# Shear modulus, longitudinal speed of sound and bulk modulus for a set of crystals of space group P-3m1

Here are 8 crystals of space group P-3m1 with their shear modulus, longitudinal speed of sound and bulk modulus, all calculated with PET-OMat-S in UPET 0.3.1.

```
crystal	shear modulus (GPa)	longitudinal speed of sound (km/s)	bulk modulus (GPa)
Ta2NbC3	174.05	6.68	304.3
InCuSn2	12.53	2.89	42.3
Co2PdSi6	45.90	6.21	140.5
Al6Co3AgPt2	42.44	4.94	153.2
InBi2N3	53.32	4.52	136.9
ZrHfMoN3	92.39	6.17	257.0
ScTiN2	163.76	9.65	227.5
CuPd3Sn4	19.80	3.63	88.6
```

The bulk modulus ranges from 42.3 GPa for InCuSn2 up to 304.3 GPa for Ta2NbC3. The shear modulus and the bulk modulus mostly go together. A higher shear modulus usually comes with a higher bulk modulus. Compare InBi2N3 with Al6Co3AgPt2. The shear modulus is 53.32 GPa for InBi2N3 and 42.44 GPa for Al6Co3AgPt2. The bulk modulus is 136.9 GPa and 153.2 GPa. So InBi2N3 has the higher shear modulus and yet the lower bulk modulus.